### Gap between filled and empty levels, change in volume per atom and distance to the site's neighbours for a set of selenium-doped crystals

Here are 13 selenium-doped crystals with their gap between filled and empty levels, change in volume per atom and distance to the site's neighbours, all calculated with PBEsol in the unnamed plane-wave code.

| crystal | crystal structure | defect | gap between filled and empty levels (eV) | change in volume (%) | mean distance to neighbours (Å) |
|---|---|---|---|---|---|
| MgAl2O4 | spinel | Se-doped, cell of 56 atoms | 3.7 | 2.7 | 2.367 |
| NbAlO4 | C2/m | Se-doped, cell of 48 atoms | 2.4 | 2.9 | 2.280 |
| CaTa4O11 | P6_322 | Se-doped, cell of 32 atoms | 2.0 | 2.2 | 2.579 |
| CaMoO4 | I4_1/a | Se-doped, cell of 24 atoms | 1.9 | 8.7 | 2.287 |
| GeO2 | P4_2/mnm | Se-doped, cell of 48 atoms | 1.6 | 1.6 | 1.995 |
| WO3 | P4/nmm | Se-doped, cell of 32 atoms | 1.2 | -4.9 | 1.761 |
| SnO2 | P4_2/mnm | Se-doped, cell of 24 atoms | 0.4 | 6.0 | 2.473 |
| Al5GaAs6 | Pmm2 | Se-doped, cell of 48 atoms | 0.0 | 0.2 | 2.554 |
| Sc2AlN3 | P4/mmm | Se-doped, cell of 48 atoms | 0.0 | 4.7 | 2.429 |
| InN | zinc blende | Se-doped, cell of 32 atoms | 0.0 | 4.3 | 2.582 |
| GaIn2Sb3 | Imm2 | Se-doped, cell of 30 atoms | 0.0 | -0.2 | 2.716 |
| BN | wurtzite | Se-doped, cell of 48 atoms | 0.0 | 5.3 | 1.976 |
| Nb3AsP2 | C2 | Se-doped, cell of 36 atoms | 0.0 | 0.6 | 2.579 |

I see no clear relation between the change in volume per atom and the distance to the site's neighbours in this table. The change in volume per atom ranges from -4.9 % for Se-doped WO3 up to 8.7 % for Se-doped CaMoO4.